The maximum atomic spin moments of crystals that contain hafnium

For 15 crystals that contain hafnium, the table gives the maximum atomic spin moments. These are calculated values, obtained with PBE in VASP 6.6.1. The crystal structures were relaxed beforehand with PBEsol. Unlike the other columns, the mean atomic mass is taken from the formula rather than calculated.

<table>
<tr><th>crystal</th><th>structure</th><th>mean atomic mass (u)</th><th>max. spin moment of an atom (μB)</th></tr>
<tr><td>HfVSiC</td><td>R3m</td><td>67</td><td>0.4</td></tr>
<tr><td>Hf2TiSe6</td><td>Immm</td><td>98</td><td>0.6</td></tr>
<tr><td>HfMn2</td><td>P6_3/mmc</td><td>96</td><td>0.9</td></tr>
<tr><td>ZrHfMn4</td><td>P6_3mc</td><td>82</td><td>1.0</td></tr>
<tr><td>HfVO4</td><td>I-4m2</td><td>49</td><td>1.0</td></tr>
<tr><td>Cs2HfTiBr6</td><td>P-3m1</td><td>97</td><td>1.2</td></tr>
<tr><td>HfNbVIrO8</td><td>Pmmm</td><td>54</td><td>1.3</td></tr>
<tr><td>HfVSe4</td><td>Pc</td><td>91</td><td>1.3</td></tr>
<tr><td>Sr2HfRuO6</td><td>C2/m</td><td>55</td><td>1.4</td></tr>
<tr><td>ZrHfMo2O8</td><td>C222</td><td>49</td><td>1.6</td></tr>
<tr><td>Hf5MnAs4</td><td>C2/m</td><td>125</td><td>1.8</td></tr>
<tr><td>Hf3CrMo2N6</td><td>P3m1</td><td>72</td><td>2.0</td></tr>
<tr><td>HfCoPt6</td><td>P4/mmm</td><td>176</td><td>2.1</td></tr>
<tr><td>Hf3Nb2Cr3N8</td><td>Pm</td><td>62</td><td>2.4</td></tr>
<tr><td>HfTi2Cr2N5</td><td>R3m</td><td>45</td><td>2.5</td></tr>
</table>

The maximum atomic spin moment spans from 0.4 μB for HfVSiC to 2.5 μB for HfTi2Cr2N5. The maximum atomic spin moment and the mean atomic mass do not show any clear connection across these crystals. Taking only the 3 crystals that contain chromium, the mean maximum atomic spin moment is 2.3 μB. The remaining crystals average 1.2 μB.